**Computed density of states near the Fermi level and formation energy for crystals of space group P6/mmm**

Listed here are 18 crystals of space group P6/mmm with their density of states near the Fermi level and formation energy, calculated with PBEsol in SIESTA.

```
crystal   DOS within 0.2 eV of the Fermi level (states/eV per atom)  formation energy (eV/atom)
Hf4Zn3                                                          0.9                     −0.1973
MoB2                                                            0.5                     −0.3778
TlBi2                                                           0.5                     −0.0399
LaRu3As2                                                        0.7                     −0.4416
LaMg3Si2                                                        0.5                     −0.2139
LaGa3Pd2                                                        0.4                     −0.7852
BaAs2                                                           0.5                     −0.8487
LaPt5                                                           0.7                     −0.7100
RhPb                                                            0.4                     −0.0270
YB2                                                             0.3                     −0.7110
Hf4Al3                                                          0.4                     −0.4023
TiB2                                                            0.1                     −1.1585
LaTiGa4                                                         0.6                     −0.4897
Mn3CdGe2                                                        0.7                      0.1195
LaCu5                                                           0.6                     −0.1182
InH2Cl                                                          0.1                     −0.0701
AlB2                                                            0.1                     −0.0821
NiSn                                                            0.7                     −0.1807
```

Across the table, the formation energy does not predict the density of states near the Fermi level in any clear way.